Using PBE in the unnamed code, we calculated the density, volume per atom and formation energy of 12 crystals that contain zirconium, and the results are collected in the table below. The mean atomic mass needs no calculation of this kind, as it follows from the formula alone.

| crystal | structure | mean atomic mass (u) | density (g/cm³) | volume per atom (Å³) | formation energy (eV/atom) |
|---|---|---|---|---|---|
| BaZrO3 | I4/mcm | 55.3 | 6.09 | 15.09 | -3.2842 |
| Zr2HfNbO8 | Pmm2 | 48.5 | 7.12 | 11.31 | -3.1091 |
| ZrHf2NbO8 | R3m | 55.8 | 8.48 | 10.92 | -3.0781 |
| Ba4ZrHf2PbO12 | I4/mmm | 69.8 | 7.60 | 15.25 | -2.9010 |
| ZrHfNb2O8 | C222 | 48.6 | 5.80 | 13.92 | -2.8951 |
| Zr2TiSnO8 | I-42m | 39.8 | 5.81 | 11.35 | -2.7764 |
| ZrTi4V2N7 | R3m | 34.5 | 5.91 | 9.68 | -1.4674 |
| ZrHfTi2S8 | P2 | 51.8 | 4.10 | 21.00 | -1.3126 |
| Zr2Ni2IrRuSi4 | C222 | 70.5 | 7.95 | 14.73 | -0.8222 |
| ZrAu2 | I4/mmm | 161.7 | 14.09 | 19.07 | -0.6085 |
| Zr2NbVSi4 | Pmmm | 54.8 | 5.61 | 16.23 | -0.3859 |
| ZrPd6Si3Ge3 | P-6m2 | 79.4 | 8.17 | 16.13 | -0.3790 |

- The mean atomic mass and the density move together for most of these crystals, a higher mean atomic mass generally coming with a higher density.
- One pair that breaks the pattern is ZrHfTi2S8 and ZrTi4V2N7. Although ZrHfTi2S8 has a higher mean atomic mass (51.8 u, compared with 34.5 u for ZrTi4V2N7), its density is lower (4.10 g/cm³, compared with 5.91 g/cm³).
- One might expect the crystal with heavier atoms to be denser, but ZrHfTi2S8 is less dense than ZrTi4V2N7. Its atoms occupy 21.00 Å³ each, against 9.68 Å³, and since density is mass per volume, that difference decides the matter.
- Averaged over the 3 crystals that contain titanium, the density is 5.27 g/cm³. For the others, it is 7.88 g/cm³.